Calculated data: electron affinity and band gap of 15 films that contain phosphorus. Method: PBE0@PBE. Program: GPAW. Before these calculations, all structures had been relaxed with PBEsol.

```
crystal          crystal structure                     film  electron affinity (eV)  band gap (eV)
InBSbP(11-20)                 P3m1                    5.8 Å                   4.166           1.36
InP(110)               zinc blende                    6.2 Å                   4.125           1.80
AlTlAsP(11-20)                P3m1                    6.2 Å                   4.085           2.02
Ga2AsP(11-20)                 P3m1                    5.9 Å                   3.981           2.22
Al3GaP4(010)                    Cm                    5.8 Å                   3.970           2.60
Al2AsP(11-20)                  R3m                   11.8 Å                   3.902           2.39
Al4AsP3(010)                    Cm                    7.8 Å                   3.799           2.67
Al2GaP2N(100)                 Imm2                    9.0 Å                   3.745           2.34
In2AsP(11-20)                 P3m1                    6.3 Å                   3.692           2.35
GaP(10-10)                wurtzite                   10.0 Å                   3.185           2.82
Al2GaP3(11-20)                P3m1                    3.9 Å                   3.175           3.53
AlGaInSb2P(110)             C222_1                   11.5 Å                   3.064           1.94
GaInP2(110)                 Pmn2_1                   10.7 Å                   2.976           2.40
Zn3AsP5(001)                     –  14 Å, As at the surface                   2.829           2.75
NaPF6(001)                   Fm-3m                   11.7 Å                   1.374          10.27
```

For band gap, the top value is 10.27 eV, for NaPF6(001). The bottom value is 1.36 eV, for InBSbP(11-20). The electron affinity mostly runs against the band gap. A larger band gap tends to mean a smaller electron affinity. Compare Al3GaP4(010) with AlGaInSb2P(110). Al3GaP4(010) has the larger band gap (2.60 eV against 1.94 eV), but its electron affinity is larger (3.970 eV against 3.064 eV).